### Crystals that contain oxygen and their band gaps

Below are 13 crystals that contain oxygen. Their band gaps were calculated with revPBE. The program was VASP. Before these calculations, all structures were relaxed with PBEsol. The mean atomic mass comes from the formula alone. No calculation was needed for it.

| crystal | band gap (eV) | mean atomic mass (u) |
|---|---|---|
| ScZnAlO4 (R3m) | 2.641 | 28.76 |
| Al2PbO4 (Ama2) | 4.106 | 46.45 |
| Li2FeCoO4 (P2/m) | 0.000 | 24.08 |
| HfSnO4 (P2_1/m) | 2.845 | 60.20 |
| ScAl2SbO6 (R3) | 2.736 | 31.67 |
| Sc2SiGeO7 (Cm) | 4.591 | 27.51 |
| KYCuO3 (Imm2) | 0.000 | 39.92 |
| ScTaO4 (Cmc2_1) | 3.505 | 48.32 |
| ZnGa2O4 (spinel) | 2.657 | 38.40 |
| ScAl2RuO6 (R3) | 0.000 | 29.60 |
| SrRuO3 (I4/mcm) | 0.000 | 47.34 |
| BaSrZr2O6 (Imm2) | 3.603 | 50.34 |
| CuAuRe2O8 (I-4) | 0.779 | 63.41 |

There is no clear link between the band gap and the mean atomic mass in this set.